**Computed longitudinal speed of sound and shear modulus for crystals of space group P3m1**

The table lists the longitudinal speed of sound and shear modulus of 16 crystals of space group P3m1, calculated with SevenNet-l3i5 in SevenNet 0.13.0. The mean atomic mass is not a calculated result but follows from the chemical formula. These results do not establish that every crystal listed can be made. Some exist only as computed structures.

```
crystal	mean atomic mass (u)	longitudinal speed of sound (km/s)	shear modulus (GPa)
ZnCdO2	52.45	4.9	25.78
NbVCN	42.47	8.1	102.14
GaCuS2	49.35	4.9	25.54
MgZnO2	30.42	6.6	42.77
Cd4Te2SeS	101.98	3.2	12.31
Nb2GeC	67.61	4.7	24.81
La5YO9	61.83	4.9	27.99
TiTa3Al2C2	83.59	5.2	72.15
ZnHgS2	82.52	3.7	18.78
Sr4Li4AlSn3	63.45	3.5	13.96
MnZnSO	42.09	5.0	18.28
Cd4Hg2TeSe5	114.44	3.1	12.06
Cd6TeS5	80.20	3.8	14.69
Be2Hg2SeS3	74.29	3.9	21.19
Ga2InAs2N	69.69	3.8	11.87
AlGa3In2Sb6	99.70	3.2	15.28
```

- The highest shear modulus in the table belongs to NbVCN (102.14 GPa), the lowest shear modulus to Ga2InAs2N (11.87 GPa).
- In most cases, the higher the shear modulus, the higher the longitudinal speed of sound.
- The trend does not hold for AlGa3In2Sb6 and Ga2InAs2N, among others: AlGa3In2Sb6 has the higher shear modulus of the two (15.28 GPa against 11.87 GPa) but a lower longitudinal speed of sound (3.2 km/s against 3.8 km/s).
- The comparison of Nb2GeC with MnZnSO also runs against the tendency. Nb2GeC has a higher shear modulus, 24.81 GPa compared with 18.28 GPa, while its longitudinal speed of sound, 4.7 km/s, is lower than that of MnZnSO, 5.0 km/s.
- Averaged over the 3 crystals that contain carbon, the shear modulus is 66.37 GPa, against 20.04 GPa for the rest.